The following table holds calculated values. It gives the maximum shift of a host atom, defect formation energy and density of states near the Fermi level for 10 point defects in crystals that contain nitrogen. The calculations used PBEsol in Quantum ESPRESSO.

| crystal | crystal structure | defect | max. shift of a host atom (Å) | defect formation energy (eV) | DOS within 0.4 eV of the Fermi level (states/eV per atom) |
|---|---|---|---|---|---|
| TaWMo2N4 | P3m1 | C interstitial, cell of 33 atoms | 0.797 | 4.3 | 0.340 |
| ZrTi4N5 | R-3m | B interstitial, cell of 41 atoms | 0.449 | 4.7 | 0.382 |
| WMoN2 | P3m1 | W vacancy (site 1 of 2), cell of 31 atoms | 0.181 | 0.5 | 0.355 |
| NbN | WC type | Nb vacancy, cell of 35 atoms | 0.160 | 1.0 | 0.209 |
| HfNbCN | R3m | Nb vacancy, cell of 27 atoms | 0.118 | 3.7 | 0.254 |
| Sc2InBiN4 | P4/mmm | Bi vacancy, cell of 31 atoms | 0.117 | 0.1 | 0.134 |
| Ta5NbN6 | P-6 | N vacancy, cell of 35 atoms | 0.100 | 3.7 | 0.194 |
| Zr4Al2CN | P-3m1 | N vacancy, cell of 31 atoms | 0.063 | 4.9 | 0.504 |
| ZrN | rock salt | N vacancy, cell of 53 atoms | 0.060 | 3.8 | 0.340 |
| Zr3TiN4 | Pm-3m | Ti-on-Zr antisite, cell of 32 atoms | 0.056 | 0.3 | 0.380 |

The C interstitial in TaWMo2N4 has the largest maximum shift of a host atom in the table, at 0.797 Å. The Ti-on-Zr antisite in Zr3TiN4 has the smallest, at 0.056 Å. Knowing the maximum shift of a host atom of a crystal here says little about its defect formation energy. In maximum shift of a host atom, the Nb vacancy in HfNbCN and the Bi vacancy in Sc2InBiN4 hardly differ (0.118 Å and 0.117 Å). In defect formation energy they differ clearly (3.7 eV and 0.1 eV).